All entries are calculated values: the distance to the site's neighbours, substitution energy and change in volume per atom of 11 yttrium-doped crystals, computed with PET-OMat-S using UPET.

| crystal | crystal structure | defect | mean distance to neighbours (Å) | substitution energy (eV) | change in volume (%) |
|---|---|---|---|---|---|
| BaPd2As2 | I4/mmm | Y-doped, cell of 25 atoms | 3.4064 | -0.267 | -2.06 |
| RbLaS2 | R-3m | Y-doped, cell of 28 atoms | 2.8084 | 0.203 | -1.59 |
| La3Al11 | Immm | Y-doped, cell of 28 atoms | 3.3407 | 0.252 | -1.25 |
| CeCo2Si2 | I4/mmm | Y-doped, cell of 25 atoms | 3.0895 | -0.326 | -0.74 |
| ZrWC | P3m1 | Y-doped, cell of 27 atoms | 2.3585 | 1.375 | 1.08 |
| HfW2 | cubic Laves | Y-doped, cell of 24 atoms | 3.2255 | 1.057 | 1.10 |
| ScHf3 | P6_3/mmc | Y-doped, cell of 24 atoms | 3.2213 | 0.454 | 1.13 |
| Sc2GaIn3N6 | P4mm | Y-doped, cell of 48 atoms | 2.3845 | 0.327 | 1.17 |
| ZnSnP2 | I-42d | Y-doped, cell of 32 atoms | 2.6722 | -0.959 | 1.35 |
| Zr2HfTiO8 | C222 | Y-doped, cell of 36 atoms | 2.2194 | 1.638 | 1.54 |
| Zr3HfO8 | Amm2 | Y-doped, cell of 24 atoms | 2.2934 | 1.989 | 1.87 |

A larger distance to the site's neighbours is, for most entries, accompanied by a smaller change in volume per atom. Y-doped HfW2 and Y-doped RbLaS2 run counter to this tendency. With 3.2255 Å, Y-doped HfW2 has a larger distance to the site's neighbours than Y-doped RbLaS2 with 2.8084 Å, but a larger change in volume per atom: 1.10 % compared with -1.59 %.

Likewise, Y-doped ScHf3 combines a larger distance to the site's neighbours than Y-doped ZrWC (3.2213 Å versus 2.3585 Å) with a larger change in volume per atom (1.13 % versus 1.08 %). The distance to the site's neighbours ranges from 2.2194 Å for Y-doped Zr2HfTiO8 to 3.4064 Å for Y-doped BaPd2As2.

The pure elements serve as the reference for the exchanged atoms, and all defects are neutral.